For this exercise we took 6 crystals that contain magnesium and calculated their median optical transition energy and refractive index at 193 nm with mTASK, using VASP 6.6.1. The results are in the table. All structures had been relaxed with HSE06 before we ran the calculations described here. The column with the mean atomic mass was taken from the formulas, not from the calculations.

| crystal | median optical transition energy (eV) | mean atomic mass (u) | refractive index at 193 nm |
|---|---|---|---|
| Mg2SiSnAs4 (I-4) | 5.44 | 62 | 2.09 |
| MgSe (zinc blende) | 9.37 | 52 | 2.43 |
| Mg2InAgS4 (I-42m) | 8.77 | 50 | 2.26 |
| Mg4GaInAg2S8 (Amm2) | 8.80 | 47 | 2.30 |
| Mg2GaAgS4 (I-42m) | 8.87 | 44 | 2.22 |
| Mg2C3 (Pnnm) | 6.04 | 17 | 1.37 |

Of all the crystals, MgSe had the highest refractive index at 193 nm (2.43), while Mg2C3 had the lowest (1.37). As a rule, a higher median optical transition energy went along with a higher refractive index at 193 nm in this table. The rule was a tendency, and it had exceptions. The trend breaks for Mg2GaAgS4 and Mg2InAgS4. Although the median optical transition energy of Mg2GaAgS4 is higher (8.87 eV, compared with 8.77 eV for Mg2InAgS4), the refractive index at 193 nm of Mg2GaAgS4 is lower (2.22, compared with 2.26).